For 9 crystals that contain zinc, the Fermi velocity and mean nearest-neighbour distance were calculated with r2SCAN, using VASP. The values are given in the table below.

```
crystal            mean Fermi velocity (×10⁵ m/s)  mean nearest-neighbour distance (Å)
TiZn2Co (Heusler)                            3.65                               2.5660
ZnCuTe2 (P3m1)                               4.73                               2.5752
ZnRh (CsCl type)                             5.99                               2.5898
Zn2AsBr (R-3m)                               7.00                               2.6471
Zn2GaPt (F-43m)                             11.47                               2.6600
Li3Zn (Fm-3m)                                8.09                               2.7716
ZrTaZnPt (P4mm)                              4.11                               2.7951
LiMg2Zn (Heusler)                           11.50                               2.8435
ZnCd (Fd-3m)                                16.28                               2.8887
```

As a rule, the crystals with the larger mean nearest-neighbour distance are also those with the higher Fermi velocity. An exception is found in ZrTaZnPt and Zn2AsBr: ZrTaZnPt has the larger mean nearest-neighbour distance of the two (2.7951 Å against 2.6471 Å), yet its Fermi velocity is lower than that of Zn2AsBr (4.11 ×10⁵ m/s against 7.00 ×10⁵ m/s). ZnCd is found to have the largest mean nearest-neighbour distance in the table (2.8887 Å), while TiZn2Co has the smallest (2.5660 Å).